Using VASP with PBE0, we computed the volume per atom and band gap of 11 crystals that contain sulfur. The table summarizes the results.

| crystal | structure | volume per atom (Å³) | band gap (eV) |
|---|---|---|---|
| GaS | P6_3/mmc | 21 | 2.99 |
| HfS2 | CdI2 type | 22 | 2.55 |
| MgS | zinc blende | 23 | 5.18 |
| ZrS2 | CdI2 type | 23 | 2.38 |
| Na2S | antifluorite | 23 | 4.19 |
| SiS2 | Ibam | 24 | 4.65 |
| CdS | zinc blende | 26 | 2.77 |
| EuS | rock salt | 26 | 1.23 |
| PbS | WC type | 27 | 1.20 |
| BaS | rock salt | 33 | 3.74 |
| K2S | antifluorite | 34 | 4.00 |

In this table, band gap and volume per atom show no clear relation. The largest volume per atom in the table belongs to K2S (34 Å³), the smallest to GaS (21 Å³).